Calculated mean nearest-neighbour distance, formation energy and density for crystals of space group Pm

This table covers 11 crystals of space group Pm. Its columns give the mean nearest-neighbour distance, formation energy and density. The numbers come from PET-OMAD-S calculations run in UPET. Note the mean atomic mass in the table. It depends only on the formula and is not a calculation result.

| crystal | mean nearest-neighbour distance (Å) | mean atomic mass (u) | formation energy (eV/atom) | density (g/cm³) |
|---|---|---|---|---|
| Hg6Sn2TeSe7 | 2.778 | 132.58 | -0.21 | 9.105 |
| RbLaAl2As2 | 2.764 | 71.36 | -0.46 | 3.724 |
| Ta3NbSe6 | 2.564 | 110.96 | -0.83 | 9.481 |
| GaIn3SbAs2P | 2.533 | 89.60 | -0.17 | 5.407 |
| TaNbSbPS2 | 2.484 | 81.78 | -0.75 | 7.281 |
| HfPt3Si4 | 2.477 | 109.51 | -0.63 | 11.577 |
| Pt3WSi4 | 2.455 | 110.18 | -0.56 | 12.342 |
| Al8InBSb4As6 | 2.452 | 63.90 | -0.14 | 4.304 |
| Al5GaAs5P | 2.428 | 50.85 | -0.43 | 3.763 |
| AlGa3As2P2 | 2.381 | 55.99 | -0.39 | 4.341 |
| Ge3Sn4C | 2.333 | 88.09 | 0.37 | 5.844 |

Now compare the density with the mean atomic mass. Crystals with a higher density mostly have a higher mean atomic mass as well. This is a tendency, not a strict rule. Be careful with this trend. For TaNbSbPS2, the density is 7.281 g/cm³ and the mean atomic mass is 81.78 u. For GaIn3SbAs2P, the density is 5.407 g/cm³ and the mean atomic mass is 89.60 u. Here the higher density comes with a mean atomic mass that is lower. Compare GaIn3SbAs2P with TaNbSbPS2. The crystal GaIn3SbAs2P has heavier atoms. Yet GaIn3SbAs2P is less dense. This is because its atoms take up more room, at 27.5 Å³ compared with 18.7 Å³. Since density is mean atomic mass divided by volume per atom, this fully explains the result. Which crystal has the highest density? The answer is Pt3WSi4, with 12.342 g/cm³. The lowest density is found for RbLaAl2As2, with 3.724 g/cm³.